We ran SevenNet-0 in SevenNet on 6 crystals of the NiAs type. What came out is the volume per atom, formation energy and lattice parameter c you see in the table. The mean atomic mass is here for reference. It's fixed by the formula, not computed.

| crystal | volume per atom (Å³) | mean atomic mass (u) | formation energy (eV/atom) | c (Å) |
|---|---|---|---|---|
| MnP | 13.298 | 43 | -0.4966 | 5.1013 |
| MnAs | 15.672 | 65 | -0.2426 | 5.3643 |
| MnSb | 20.275 | 88 | -0.0288 | 5.6021 |
| MnBi | 23.188 | 132 | 0.1996 | 5.7441 |
| VP | 13.389 | 41 | -0.8288 | 6.2173 |
| CoIr | 12.731 | 126 | 0.0661 | 8.2330 |

There's no exception at all. The crystals line up the same way by the mean atomic mass as by the formation energy. Follow one element down its group: MnP -0.4966 eV/atom, MnAs -0.2426 eV/atom, MnSb -0.0288 eV/atom, MnBi 0.1996 eV/atom. The formation energy increases at every step.